## Calculated shear modulus, lattice parameter b and lattice parameter a of crystals of space group P2/m that contain boron

Given below are shear modulus, lattice parameter b and lattice parameter a of 7 crystals of space group P2/m that contain boron, as calculated with PET-OMat-S using UPET 0.3.1.

| crystal | shear modulus (GPa) | b (Å) | a (Å) |
|---|---|---|---|
| MnFeB8 | 186.1 | 2.92 | 4.6115 |
| MnCrB8 | 231.4 | 2.84 | 4.7025 |
| VMnB8 | 227.7 | 2.86 | 4.7661 |
| MnWB8 | 204.5 | 2.92 | 4.8499 |
| Sc2InBN4 | 47.5 | 3.41 | 5.4550 |
| TiTa2VB4 | 126.7 | 3.20 | 5.4726 |
| ScGaInBN4 | 41.5 | 3.46 | 5.5276 |

Where the lattice parameter a is larger, the lattice parameter b is usually larger as well. The trend is not followed by VMnB8 and MnFeB8. The lattice parameter a of VMnB8 is larger (4.7661 Å, against 4.6115 Å for MnFeB8), while the lattice parameter b of VMnB8, at 2.86 Å, is smaller than the 2.92 Å of MnFeB8. At 5.5276 Å, the lattice parameter a of ScGaInBN4 is the largest in the table. The smallest is that of MnFeB8, at 4.6115 Å.